**Band gaps across a set of crystals of space group Cm**

Using GPAW with HSE06@PBE, the band gaps were calculated for 9 crystals of space group Cm. The table below shows what came out. Before these calculations, the crystal structures had been relaxed with PBE+D3(BJ). The column with the mean atomic mass is different from the others, because it depends only on the formula and not on any calculation.

```json
[
  {"crystal": "MgHgBr2Cl2", "band gap (eV)": 3.23, "mean atomic mass (u)": 75.9},
  {"crystal": "MgZn2Si3N6", "band gap (eV)": 2.46, "mean atomic mass (u)": 26.9},
  {"crystal": "AlGaIn2Se6", "band gap (eV)": 1.62, "mean atomic mass (u)": 80.0},
  {"crystal": "WMoS4", "band gap (eV)": 1.31, "mean atomic mass (u)": 68.0},
  {"crystal": "W3MoSe2S6", "band gap (eV)": 1.29, "mean atomic mass (u)": 83.1},
  {"crystal": "Hf4Se5S3", "band gap (eV)": 1.15, "mean atomic mass (u)": 100.4},
  {"crystal": "Ga5In3TeSe7", "band gap (eV)": 1.10, "mean atomic mass (u)": 85.8},
  {"crystal": "Al2Ga4Tl6Se9S3", "band gap (eV)": 0.83, "mean atomic mass (u)": 98.6},
  {"crystal": "BiSbTe2S", "band gap (eV)": 0.41, "mean atomic mass (u)": 123.6}
]
```

Among these crystals, the band gap is largest for MgHgBr2Cl2, where it reaches 3.23 eV. It is smallest for BiSbTe2S, at 0.41 eV. As a rule, crystals with a higher mean atomic mass have a smaller band gap, though the rule does not hold in every case. We can see an exception when we compare MgHgBr2Cl2 with MgZn2Si3N6. MgHgBr2Cl2 has the higher mean atomic mass (75.9 u against 26.9 u), and yet its band gap of 3.23 eV is larger than the 2.46 eV of MgZn2Si3N6. The 5 crystals that contain sulfur have a mean band gap of 1.00 eV, while the rest have a mean of 2.10 eV.